Calculated degree of spin polarisation near the Fermi level and mean nearest-neighbour distance for crystals that contain cobalt

We calculated the degree of spin polarisation near the Fermi level and mean nearest-neighbour distance of 9 crystals that contain cobalt with PBE, using VASP, and list them in the table.

| crystal | structure | degree of spin polarisation (%) | mean nearest-neighbour distance (Å) |
|---|---|---|---|
| Nb2FeCoS2 | Pm | 9.8 | 2.350 |
| FeCo3Ni3Ru | P-4m2 | 17.8 | 2.505 |
| CoNi2Ir3Si3 | P3m1 | 19.9 | 2.397 |
| Co3Ir | Cmc2_1 | 19.9 | 2.524 |
| Co2SiGe | P2_1/m | 25.3 | 2.304 |
| NdCoNi2B4 | Pm | 30.4 | 1.995 |
| MnCo3 | P2/m | 49.2 | 2.442 |
| FeCo | Cmme | 65.0 | 2.441 |
| Fe2CoNi3 | C2 | 66.4 | 2.478 |

Of the crystals in the table, Fe2CoNi3 has the highest degree of spin polarisation near the Fermi level, at 66.4 %, while Nb2FeCoS2 has the lowest, at 9.8 %. Sorting the crystals by degree of spin polarisation near the Fermi level leaves their mean nearest-neighbour distance without any recognisable pattern.